# Crystals of space group Cm and their density, volume per atom and formation energy

The calculations cover 15 crystals of space group Cm. They were run with vdW-DF-C09 in SIESTA. The table collects the resulting density, volume per atom and formation energy. Unlike the other columns, the mean atomic mass is not computed. It is taken from the formula.

| crystal | density (g/cm³) | mean atomic mass (u) | volume per atom (Å³) | formation energy (eV/atom) |
|---|---|---|---|---|
| SiSn4Pb3 | 6.5 | 140.57 | 35.88 | 0.239 |
| SiSn2Pb | 6.0 | 118.18 | 32.87 | 0.223 |
| Si3Sn4Pb | 5.3 | 95.79 | 30.17 | 0.211 |
| SnPb | 7.0 | 162.95 | 38.87 | 0.208 |
| SiSn | 4.4 | 73.40 | 27.39 | 0.130 |
| HgCdTe2 | 6.9 | 142.05 | 34.00 | −0.151 |
| AlGaIn2SbAs3 | 5.1 | 84.11 | 27.55 | −0.223 |
| Hg2SeS | 7.7 | 128.05 | 27.60 | −0.285 |
| Ga7InAs3P5 | 4.6 | 61.41 | 22.31 | −0.320 |
| GaSb3Te2SeS3 | 5.6 | 86.54 | 25.71 | −0.368 |
| Cd2SeS | 5.2 | 83.96 | 26.75 | −0.623 |
| TiSn2TeSeS4 | 4.7 | 68.90 | 24.21 | −0.702 |
| Mg4Zn2Te3S3 | 3.7 | 58.91 | 26.36 | −0.967 |
| Ti2TeSe2S | 5.2 | 68.89 | 21.88 | −1.225 |
| Ti2FeSeS3 | 5.0 | 46.68 | 15.52 | −1.326 |

Crystals with a higher formation energy mostly have a larger volume per atom as well. This is a tendency, not a strict rule. Compare Ga7InAs3P5 with Mg4Zn2Te3S3. The formation energy of Ga7InAs3P5 is higher, −0.320 eV/atom against −0.967 eV/atom. But the volume per atom of Ga7InAs3P5 is smaller, 22.31 Å³ against 26.36 Å³. Among the crystals that contain titanium, 3 in all, the mean formation energy is −1.084 eV/atom. Among the remaining ones it is −0.161 eV/atom. The highest formation energy in the table is that of SiSn4Pb3. The lowest is that of Ti2FeSeS3.